## Comparison of crystals of space group R-3 that contain fluorine by mean nearest-neighbour distance, maximum atomic spin moment and band gap

Runs with PBE in SIESTA give the mean nearest-neighbour distance, maximum atomic spin moment and band gap of 6 crystals of space group R-3 that contain fluorine shown below.

```
crystal,mean nearest-neighbour distance (Å),max. spin moment of an atom (μB),band gap (eV)
CuSnF6,2.033,0.7,0.000
MnPtF6,2.001,4.4,0.853
NiPtF6,1.983,1.6,1.007
LiIrF6,1.931,1.2,0.000
LiRhF6,1.919,1.1,0.000
LiRuF6,1.915,2.0,1.049
```

Across the table, band gaps and maximum atomic spin moments mostly rise together. Exceptions exist, among them NiPtF6 and MnPtF6. The band gap of NiPtF6 is larger (1.007 eV versus 0.853 eV), while its maximum atomic spin moment is smaller (1.6 μB versus 4.4 μB).

Calculations with PBE usually give band gaps smaller than experiment.